Crystals of three elements: calculated volume per atom and formation energy

The table lists volume per atom and formation energy for 11 crystals of three elements. All values were calculated with LDA in CP2K.

```
crystal,structure,volume per atom (Å³),formation energy (eV/atom)
BiSbTe3,Cm,31.80,-0.10
ZnPbSe2,P-4m2,28.43,-0.36
Bi4IN,P3m1,27.67,0.17
CdGeTe2,I4/mcm,26.58,0.05
Pb2SeS,Pmmn,25.72,-0.56
Pb3SeS2,P2/m,25.37,-0.58
Al3B5As8,Pm,16.12,0.11
MgP2O6,C2/m,10.84,-2.41
Sc4GaN5,C2/m,10.59,-1.96
InB7N8,Imm2,9.99,-0.74
B3PN2,Imm2,7.49,-0.81
```

- The formation energy and the volume per atom tend to rise together.
- The tendency does not hold for Al3B5As8 and ZnPbSe2. Al3B5As8 has a higher formation energy (0.11 eV/atom vs. -0.36 eV/atom). Its volume per atom is nonetheless smaller (16.12 Å³ vs. 28.43 Å³).
- Averaged over the 3 crystals that contain boron, the volume per atom is 11.20 Å³. The remaining crystals give 23.38 Å³.
- The volume per atom ranges from 7.49 Å³ for B3PN2 to 31.80 Å³ for BiSbTe3.